**A computational survey of Fermi velocity, density of states near the Fermi level and mean nearest-neighbour distance in crystals of two elements**

The following table summarizes calculated Fermi velocity, density of states near the Fermi level and mean nearest-neighbour distance for 8 crystals of two elements. The calculations employed LDA as implemented in CP2K.

```
crystal            mean Fermi velocity (×10⁵ m/s)  DOS within 0.2 eV of the Fermi level (states/eV per atom)  mean nearest-neighbour distance (Å)
ZrH2 (I4/mmm)                                 4.7                                                       0.19                               2.0482
VN (zinc blende)                              2.5                                                       1.01                               1.8851
SnTe2 (CdI2 type)                             9.4                                                       0.52                               3.0130
InHg (R-3m)                                  12.8                                                       0.40                               2.9786
Si2Pb (I4/mmm)                               11.3                                                       0.45                               2.6525
Si2Ge (I4/mmm)                               14.1                                                       0.44                               2.6066
NiSb (rock salt)                              8.9                                                       0.63                               2.5772
Ti2O (CdI2 type)                              3.6                                                       0.36                               2.0879
```

A higher Fermi velocity is, for the most part, accompanied by a larger mean nearest-neighbour distance. This tendency is not without exceptions. Although Si2Ge has the higher Fermi velocity (14.1 ×10⁵ m/s against 9.4 ×10⁵ m/s for SnTe2), its mean nearest-neighbour distance of 2.6066 Å is smaller than that of SnTe2, 3.0130 Å.